Outward shift of the neighbours and density of states near the Fermi level of point defects in crystals that contain cobalt

The table lists outward shift of the neighbours and density of states near the Fermi level for 8 point defects in crystals that contain cobalt. All values were calculated with PBE in the unnamed plane-wave code.

| crystal | crystal structure | defect | mean outward shift of neighbours (Å) | DOS within 0.4 eV of the Fermi level (states/eV per atom) |
|---|---|---|---|---|
| TiCoPd3Si10 | R3m | Pd-on-Si antisite (site 9 of 10), cell of 45 atoms | 0.062 | 0.39 |
| CoNiGe2 | Pmn2_1 | Co vacancy, cell of 31 atoms | -0.004 | 0.43 |
| Co2Cu | I4/mmm | Cu vacancy, cell of 26 atoms | -0.018 | 1.03 |
| La2FeCoSi2 | P-4m2 | Fe-on-Si antisite, cell of 24 atoms | -0.022 | 0.78 |
| Y2Ga8Co | P4/mmm | Ga vacancy (site 2 of 3), cell of 32 atoms | -0.031 | 0.34 |
| FeCo | R-3m | Co vacancy, cell of 31 atoms | -0.036 | 1.16 |
| Co3PtSi3Ge | R3 | Co-on-Pt antisite, cell of 32 atoms | -0.073 | 0.39 |
| CoPdO2 | R-3m | O vacancy, cell of 27 atoms | -0.097 | 0.43 |

The density of states near the Fermi level is highest for the Co vacancy in FeCo (1.16 states/eV per atom) and lowest for the Ga vacancy in Y2Ga8Co (0.34 states/eV per atom). Here the density of states near the Fermi level says little about the outward shift of the neighbours. No clear trend is seen.